This table summarises the volume per atom, bulk modulus and shear modulus of 13 crystals of four elements. The values are not measured but were calculated with PET-OMat-S in UPET.

```
crystal,structure,volume per atom (Å³),bulk modulus (GPa),shear modulus (GPa)
Y2ZnP2Br2,R3m,28.1,34.47,11.31
In4CuAuSn4,C2,25.1,47.90,13.10
Sr2Cu2SiGe,Pmm2,23.3,49.98,24.20
TiTaSiGe,Pmmn,16.0,144.28,55.45
YHf3Mn3Ge6,P6mm,17.8,100.78,55.61
TaCo4Ni3Si4,Pm,11.7,190.48,59.43
Ti2CoRuSi8,P2/m,15.2,128.03,63.37
Li12ReMoN8,P-4m2,9.9,78.18,68.39
Hf4Cr2CN,P-3m1,15.6,160.31,71.62
MnFe3Ni3Pd,P4mm,12.1,178.39,73.29
HfTa2Si9C12,P31m,11.6,190.30,78.96
MnCo2Ni4Ru,Pmm2,11.5,172.69,83.38
CoNi2PdB4,Pm,8.6,250.28,91.68
```

A larger volume per atom is, for the most part, accompanied by a lower shear modulus. One departure concerns Hf4Cr2CN and TaCo4Ni3Si4. With a volume per atom of 15.6 Å³, Hf4Cr2CN exceeds TaCo4Ni3Si4 (11.7 Å³), while its shear modulus, at 71.62 GPa, is higher than that of TaCo4Ni3Si4, at 59.43 GPa. The comparison of MnFe3Ni3Pd with Li12ReMoN8 likewise departs from the trend. Here MnFe3Ni3Pd exhibits the larger volume per atom (12.1 Å³ versus 9.9 Å³), yet its shear modulus of 73.29 GPa is higher than the 68.39 GPa found for Li12ReMoN8. Of the crystals listed, Y2ZnP2Br2 has the largest volume per atom, at 28.1 Å³, and CoNi2PdB4 the smallest volume per atom, at 8.6 Å³. Calculations of this kind do not establish whether all of these crystals can be made, and some of them exist only on paper.